For this exercise I calculated the mean nearest-neighbour distances of 10 crystals that contain germanium with HSE06, running VASP, and collected the results in the table below. Only the mean atomic mass is not a calculated result here. The formula determines it.

```
crystal,mean atomic mass (u),mean nearest-neighbour distance (Å)
GeO2 (P3_221),34.88,1.7358
GeO2 (I-42d),34.88,1.7373
Ca6SiGeO2 (P4/mmm),37.32,2.5518
Sr6GeO8 (Fm-3m),48.42,2.2665
SiGe (P-3m1),50.36,2.3837
NiSiGe (half-Heusler),53.14,2.3977
Ba2ZrGeO6 (Fm-3m),53.45,2.1332
MgCdGe (half-Heusler),69.78,2.7879
MgGeSbAs (P-4),73.40,2.5654
Mg2Ge2Sb3As (C2),79.26,2.5701
```

Of all entries, MgCdGe has the largest mean nearest-neighbour distance, at 2.7879 Å, and GeO2 (P3_221) the smallest, at 1.7358 Å. Crystals with a larger mean nearest-neighbour distance mostly have a higher mean atomic mass as well. Not every pair fits. The mean atomic mass of Ca6SiGeO2 is lower than that of Ba2ZrGeO6 (37.32 u against 53.45 u), although the mean nearest-neighbour distance of Ca6SiGeO2 is larger (2.5518 Å against 2.1332 Å).